Point defects in crystals that contain aluminium: density of states near the Fermi level and defect formation energy

For 17 point defects in crystals that contain aluminium I calculated the density of states near the Fermi level and defect formation energy with r2SCAN, using GPAW 26.7.0, and collected the results below.

```
crystal      crystal structure                                                             defect  DOS within 0.4 eV of the Fermi level (states/eV per atom)  defect formation energy (eV)
Al3Rh2Ru                P4/mmm                                Rh-on-Ru antisite, cell of 24 atoms                                                      0.217                        -0.987
TaNb2AlW4               P4/mmm                                 Ta-on-W antisite, cell of 32 atoms                                                      0.788                        -0.237
Al3Ru2                  I4/mmm                                Al-on-Ru antisite, cell of 25 atoms                                                      0.290                        -0.145
MgAl2                   I4/mmm                                Al-on-Mg antisite, cell of 27 atoms                                                      0.378                        -0.082
Al5Ni                     P2/m       Ni-on-Al antisite (next to 10 Al and 2 Ni), cell of 36 atoms                                                      0.353                        -0.074
MnAlGe                  P4/nmm                                Al-on-Ge antisite, cell of 24 atoms                                                      0.324                         0.102
TaNb2Al12Mo               Pmmm                                Mo-on-Nb antisite, cell of 32 atoms                                                      0.311                         0.770
AlBSb2                     R3m                                 B-on-Al antisite, cell of 28 atoms                                                      0.031                         1.023
Ta3Al5                  P4/mmm               Al vacancy (next to 8 Al and 4 Ta), cell of 31 atoms                                                      0.350                         1.070
Al2Cu             antifluorite                                       Cu vacancy, cell of 23 atoms                                                      0.278                         1.227
TiAl6Mo                   C2/m  Mo-on-Al antisite (next to 8 Al, 1 Mo and 3 Ti), cell of 24 atoms                                                      0.407                         1.377
AlRh3                 P6_3/mmc                                       Rh vacancy, cell of 23 atoms                                                      0.901                         1.551
AlAs                 rock salt                                As-on-Al antisite, cell of 54 atoms                                                      0.328                         1.603
Al2Au             antifluorite                                  Al interstitial, cell of 25 atoms                                                      0.221                         2.172
TiTaAl6                   Cmmm                                       Ti vacancy, cell of 31 atoms                                                      0.271                         2.420
Al4Bi2SbP                 P3m1                                       Sb vacancy, cell of 31 atoms                                                      0.210                         3.412
HfAlNi                   P-62m                                       Hf vacancy, cell of 26 atoms                                                      0.503                         3.519
```

Within this table, knowing the defect formation energy doesn't help much in guessing the density of states near the Fermi level. The defect formation energy runs from -0.987 eV for the Rh-on-Ru antisite in Al3Rh2Ru up to 3.519 eV for the Hf vacancy in HfAlNi.

These are neutral defects, and the energies assume atoms are taken from or returned to the pure elements.